Computed minimum direct gap and effective electron mass for crystals of space group R-3m

The table collects the calculated minimum direct gap and effective electron mass of 7 crystals of space group R-3m, obtained with LDA as implemented in SIESTA 5.4.2. The crystal structures had previously been relaxed with PBEsol. Unlike the other quantities, the mean atomic mass was not calculated but derived from the formula.

```json
[
  {"crystal": "NaTlO2", "minimum direct gap (eV)": 0.7, "mean atomic mass (u)": 64.84, "electron mass (mₑ)": 0.2},
  {"crystal": "Y4GaN5", "minimum direct gap (eV)": 1.0, "mean atomic mass (u)": 49.54, "electron mass (mₑ)": 0.2},
  {"crystal": "GeC", "minimum direct gap (eV)": 1.8, "mean atomic mass (u)": 42.32, "electron mass (mₑ)": 0.3},
  {"crystal": "Sc2AlInN4", "minimum direct gap (eV)": 2.0, "mean atomic mass (u)": 35.97, "electron mass (mₑ)": 0.5},
  {"crystal": "ScInN2", "minimum direct gap (eV)": 2.6, "mean atomic mass (u)": 46.95, "electron mass (mₑ)": 0.7},
  {"crystal": "B", "minimum direct gap (eV)": 1.8, "mean atomic mass (u)": 10.81, "electron mass (mₑ)": 1.8},
  {"crystal": "TiSi3O8", "minimum direct gap (eV)": 4.3, "mean atomic mass (u)": 21.68, "electron mass (mₑ)": 3.7}
]
```

Crystals with a larger effective electron mass tend to have a lower mean atomic mass. The tendency does not hold for ScInN2 and GeC. With an effective electron mass of 0.7 mₑ, ScInN2 exceeds GeC (0.3 mₑ), but its mean atomic mass, 46.95 u, is higher than that of GeC, 42.32 u.